**Crystals of two elements, calculated mean nearest-neighbour distance and density**

Below are calculated values of the mean nearest-neighbour distance and density for 7 crystals of two elements. The method throughout was r2SCAN+D3(BJ)-ATM, run in the unnamed code.

```json
[
  {"crystal": "PdPt2", "structure": "I4/mmm", "mean nearest-neighbour distance (Å)": 2.763, "density (g/cm³)": 18.281},
  {"crystal": "InS", "structure": "Pnnm", "mean nearest-neighbour distance (Å)": 2.520, "density (g/cm³)": 5.076},
  {"crystal": "LaSe", "structure": "rock salt", "mean nearest-neighbour distance (Å)": 3.041, "density (g/cm³)": 6.434},
  {"crystal": "SnSe2", "structure": "CdI2 type", "mean nearest-neighbour distance (Å)": 2.713, "density (g/cm³)": 5.769},
  {"crystal": "BP", "structure": "R-3m", "mean nearest-neighbour distance (Å)": 1.862, "density (g/cm³)": 2.988},
  {"crystal": "MgS", "structure": "P6_3mc", "mean nearest-neighbour distance (Å)": 2.440, "density (g/cm³)": 2.088},
  {"crystal": "MgO", "structure": "rock salt", "mean nearest-neighbour distance (Å)": 2.096, "density (g/cm³)": 3.636}
]
```

By and large, the density rises with the mean nearest-neighbour distance. Crystals whose mean nearest-neighbour distance is larger tend to have a density that is higher. It does not hold for LaSe against PdPt2: mean nearest-neighbour distance 3.041 Å against 2.763 Å, but density 6.434 g/cm³ against 18.281 g/cm³, so the density of LaSe is lower. The mean nearest-neighbour distance is largest for LaSe (3.041 Å) and smallest for BP (1.862 Å).